For 10 crystals that contain cadmium, band gap and effective hole mass were calculated with PBEsol, using FLEUR. The table gives the results. All crystals were relaxed with r2SCAN first. No calculation went into the mean atomic mass. It is taken from the formula.

| crystal | mean atomic mass (u) | band gap (eV) | hole mass (mₑ) |
|---|---|---|---|
| CdTe (zinc blende) | 120 | 0.6 | 0.127 |
| Cd3SeS2 (Imm2) | 80 | 0.7 | 0.228 |
| BeCdSeS (Pmm2) | 58 | 1.4 | 0.337 |
| MgCdSeS (Pmm2) | 62 | 1.5 | 0.391 |
| Cd4H5F3 (P-43m) | 43 | 0.6 | 0.400 |
| Cd2HF3 (Pn-3m) | 47 | 2.6 | 0.821 |
| Mg2ZnCdO4 (P3m1) | 36 | 0.8 | 0.937 |
| AlCdNO (Pmc2_1) | 42 | 0.7 | 1.040 |
| HfCdMoO6 (P312) | 54 | 2.1 | 1.167 |
| YInCd2O5 (P6_3/mmc) | 57 | 1.0 | 1.771 |

The table shows a tendency: a larger effective hole mass goes mostly with a lower mean atomic mass. YInCd2O5 and Cd4H5F3 go against this. YInCd2O5 has the larger effective hole mass (1.771 mₑ against 0.400 mₑ), yet its mean atomic mass is higher: 57 u against 43 u. YInCd2O5 has the largest effective hole mass in the table, 1.771 mₑ. CdTe has the smallest, 0.127 mₑ.